# Density of states near the Fermi level, change in volume per atom and distance to the site's neighbours in a set of point defects in crystals that contain silicon

The unnamed code was used with HSE12s for all entries. The table holds density of states near the Fermi level, change in volume per atom and distance to the site's neighbours. It covers 6 point defects in crystals that contain silicon.

```
crystal	crystal structure	defect	DOS within 0.4 eV of the Fermi level (states/eV per atom)	change in volume (%)	mean distance to neighbours (Å)
ZrNi2Si2	I4/mmm	Cu-doped, cell of 25 atoms	0.34	0.64	2.31
Ta2Si	I4/mcm	Hf-doped, cell of 24 atoms	0.44	0.88	3.03
Y5Si3	P6_3/mcm	Al-doped, cell of 32 atoms	0.48	1.06	3.23
ZrCo2Si2	I4/mmm	Na-doped, cell of 25 atoms	0.27	1.05	2.96
RuSi	CsCl type	Mn-doped, cell of 32 atoms	0.10	-0.99	2.43
HfNi2Si2	I4/mmm	W-doped, cell of 45 atoms	0.32	-1.13	2.92
```

There is a trend here. Where the distance to the site's neighbours is larger, the change in volume per atom is mostly larger as well. Not every pair fits. W-doped HfNi2Si2 has the larger distance to the site's neighbours, 2.92 Å compared with 2.31 Å for Cu-doped ZrNi2Si2. Its change in volume per atom, -1.13 %, is smaller than the 0.64 % of Cu-doped ZrNi2Si2. Al-doped Y5Si3 has the largest change in volume per atom in the table, at 1.06 %. W-doped HfNi2Si2 has the smallest, at -1.13 %.